**Crystals of space group I-42d and their calculated lattice parameter c, Debye temperature and shear modulus**

This table gives the lattice parameter c, Debye temperature and shear modulus of 15 crystals of space group I-42d, as obtained from WC calculations carried out in SIESTA.

```
crystal    c (Å)  elastic Debye temperature (K)  shear modulus (GPa)
MgSiAs2  10.6835                            317                   26
ZnSiAs2  10.9698                            366                   44
MgGeAs2  11.1760                            275                   24
GaCuSe2  11.2101                            256                   25
ZnGeAs2  11.2818                            319                   39
InAgS2   11.3998                            198                   14
AlInAs2  11.7721                            296                   33
MgSnAs2  12.0084                            240                   21
GaCuTe2  12.0762                            230                   26
AlAgTe2  12.1090                            183                   16
GaAgTe2  12.1881                            174                   16
InAlSb2  12.6908                            234                   25
ZnSnSb2  12.7620                            212                   23
AgInTe2  12.8674                            156                   13
CdSnSb2  13.0028                            180                   18
```

The shear modulus ranges from 13 GPa for AgInTe2 to 44 GPa for ZnSiAs2. Looking down the table, one sees that the Debye temperature mostly follows the shear modulus: crystals with a higher shear modulus usually have a higher Debye temperature. GaCuTe2 is an exception to this trend: its shear modulus is higher than that of MgGeAs2 (26 GPa against 24 GPa), yet its Debye temperature is lower (230 K against 275 K).